**Bulk modulus, elastic constant C44, longitudinal speed of sound and density of crystals that contain aluminium from calculation**

We report the bulk modulus, elastic constant C44, longitudinal speed of sound and density of 18 crystals that contain aluminium. Each value was calculated with PET-OMat-S, as implemented in UPET.

```
crystal	bulk modulus (GPa)	C44 (GPa)	longitudinal speed of sound (km/s)	density (g/cm³)
LiAlS2 (R-3m)	64.52	29.28	6.978	2.541
LiAlCo4Se8 (F-43m)	71.43	34.26	4.351	5.625
TaAl2C2 (P6_3/mmc)	158.57	35.83	6.162	6.869
TiAl2Ag (I-4m2)	100.61	40.19	5.340	5.289
TiAl2Co (R-3m)	113.50	45.92	6.028	4.601
Al2NiAu (P3m1)	119.59	48.72	4.380	8.494
Al3Rh (Cu3Au type)	138.93	49.77	6.262	5.259
Al2Mo (P6/mmm)	148.27	52.98	6.681	5.459
AlCoCu2 (P3m1)	134.98	60.58	5.392	7.216
AlGa2PN2 (P3m1)	115.42	61.31	6.847	4.360
Al3NiAgIr (P4mm)	143.27	63.72	5.075	8.617
ZrAl2 (cubic Laves)	110.05	80.23	7.010	4.527
AlCuPd2 (I4/mmm)	157.61	82.99	5.063	9.040
GaAlN2 (R3m)	179.85	98.58	8.486	4.625
AlCu2Mo3 (P4/mmm)	191.18	106.91	5.428	8.562
YScAlN3 (P3m1)	185.60	109.28	8.190	4.867
ZnAl2O4 (spinel)	189.69	137.91	8.605	4.452
ScAl2GaN4 (P4mm)	210.31	189.88	9.277	4.825
```

AlCuPd2 has the highest density in the table, and LiAlS2 has the lowest density. The longitudinal speed of sound mostly decreases as the density increases.

ScAl2GaN4 departs from this trend. Its density is higher than that of LiAlS2 (4.825 g/cm³ against 2.541 g/cm³), yet its longitudinal speed of sound is higher (9.277 km/s against 6.978 km/s). A second exception is found for GaAlN2 and AlGa2PN2. GaAlN2 has the higher density of the two (4.625 g/cm³ against 4.360 g/cm³), yet its longitudinal speed of sound is higher than that of AlGa2PN2 (8.486 km/s against 6.847 km/s). For the 3 crystals that contain copper, the mean density is 8.273 g/cm³. The remaining crystals average 5.361 g/cm³. TiAl2Co and GaAlN2 have nearly the same density (4.601 g/cm³ and 4.625 g/cm³) but clearly different values of the longitudinal speed of sound (6.028 km/s and 8.486 km/s).